Point defects in crystals that contain aluminium compared by defect formation energy, outward shift of the neighbours, maximum shift of a host atom and gap between filled and empty levels

The table below lists the defect formation energy, outward shift of the neighbours, maximum shift of a host atom and gap between filled and empty levels of 9 point defects in crystals that contain aluminium, all calculated with PBE in VASP.

```
crystal,crystal structure,defect,defect formation energy (eV),mean outward shift of neighbours (Å),max. shift of a host atom (Å),gap between filled and empty levels (eV)
Al3GaO6,R3,"Ga-on-Al antisite (site 1 of 3), cell of 40 atoms",3.1,0.058,0.1,4.36
Al5GaN6,P31m,"N vacancy (site 3 of 3), cell of 35 atoms",5.2,-0.025,0.1,0.12
Al4As3P,Pmm2,"As-on-Al antisite (next to 4 As), cell of 32 atoms",2.3,0.141,0.1,0.32
AlF3,R-3c,"Al vacancy, cell of 31 atoms",17.7,-0.038,0.2,0.16
Sc2AlGaN4,P4/mmm,"N vacancy (next to 1 Al, 1 Ga and 4 Sc), cell of 31 atoms",2.6,0.018,0.3,0.00
AlInO3,R3m,"In vacancy, cell of 34 atoms",7.5,0.244,0.3,0.07
BaAl4PbTe8,P422,"Al vacancy (site 2 of 2), cell of 27 atoms",2.9,-0.248,0.7,0.00
Al2GaSb3,P3m1,"Sb vacancy (next to 3 Al and 1 Ga), cell of 23 atoms",3.1,-0.133,0.8,0.00
AlGa2In3N6,Cm,"N vacancy (next to 1 Al, 2 Ga and 1 In), cell of 35 atoms",2.6,0.179,0.8,0.00
```

Crystals with a larger gap between filled and empty levels mostly have a smaller maximum shift of a host atom, although this is a tendency rather than a strict rule. The Al vacancy in AlF3 and the N vacancy in Al5GaN6 go against this. The gap between filled and empty levels is larger for the Al vacancy in AlF3 (0.16 eV) than for the N vacancy in Al5GaN6 (0.12 eV), whereas the maximum shift of a host atom of the Al vacancy in AlF3, 0.2 Å, is larger than that of the N vacancy in Al5GaN6, 0.1 Å.

All defects here are neutral. Their energies refer to atoms exchanged with the pure elements.